The table lists formation energy, Drude plasma energy and lattice parameter c for 9 crystals of space group P4mm. We compute all values with PBEsol in GPAW 26.7.0.

```
crystal   formation energy (eV/atom)  Drude plasma energy (eV)  c (Å)
PtRhIr2                        0.001                       7.7  7.709
NbAlCuAg                      −0.117                       4.8  7.388
Cu2PtRh                       −0.003                       5.5  7.144
NbAlCoRh                      −0.566                       5.3  6.712
TiTaW2                        −0.017                       6.7  6.479
TiAlCoCu                      −0.371                       4.2  6.434
IrRuSiGe                      −0.354                       5.9  6.374
TiAlPtW                       −0.440                       4.4  5.998
TiTaGe2                       −0.370                       5.4  5.371
```

- We see a general tendency for a higher Drude plasma energy to go with a higher formation energy.
- Compare NbAlCoRh with TiAlCoCu: the Drude plasma energy of NbAlCoRh is higher (5.3 eV against 4.2 eV), and still its formation energy is lower, at −0.566 eV/atom against −0.371 eV/atom.
- PtRhIr2 has the highest Drude plasma energy in the table, at 7.7 eV, and TiAlCoCu the lowest, at 4.2 eV.